## Survey of maximum shift of a host atom and defect formation energy across point defects in crystals that contain scandium

The table below gives the maximum shift of a host atom and defect formation energy of 10 point defects in crystals that contain scandium, calculated with SevenNet-0 in SevenNet.

| crystal | crystal structure | defect | max. shift of a host atom (Å) | defect formation energy (eV) |
|---|---|---|---|---|
| Sc2SeO2 | I4/mmm | Se interstitial, cell of 26 atoms | 1.135 | 0.49 |
| ScAs | rock salt | Sc-on-As antisite, cell of 32 atoms | 0.726 | 6.33 |
| RbMg4ScAs4 | P2/m | Sc interstitial, cell of 31 atoms | 0.518 | -1.10 |
| Sc2AlN3 | I4/mmm | Sc vacancy, cell of 29 atoms | 0.333 | 7.69 |
| YScInN3 | Imm2 | H interstitial, cell of 31 atoms | 0.327 | 1.10 |
| ScAl2InN4 | P3m1 | In vacancy, cell of 31 atoms | 0.303 | 4.96 |
| ScN | rock salt | F interstitial, cell of 33 atoms | 0.241 | -0.43 |
| Sc3AlO6 | R3 | F interstitial, cell of 41 atoms | 0.209 | -0.20 |
| ScRu | R-3m | Sc-on-Ru antisite, +2% biaxial strain in the (111) plane, cell of 32 atoms | 0.194 | -0.28 |
| ScPtSb | half-Heusler | Pt-on-Sc antisite, cell of 24 atoms | 0.039 | 3.23 |

Within this set, knowing the defect formation energy of a crystal says little about its maximum shift of a host atom. In terms of defect formation energy, the Sc vacancy in Sc2AlN3 (7.69 eV) and the Sc interstitial in RbMg4ScAs4 (-1.10 eV) mark the two ends of the range. Averaged over the 3 crystals that contain aluminium, the defect formation energy is 4.15 eV. For the remaining crystals the average is 1.33 eV.

Defect energies are given for neutral defects, with atoms exchanged with the pure elements.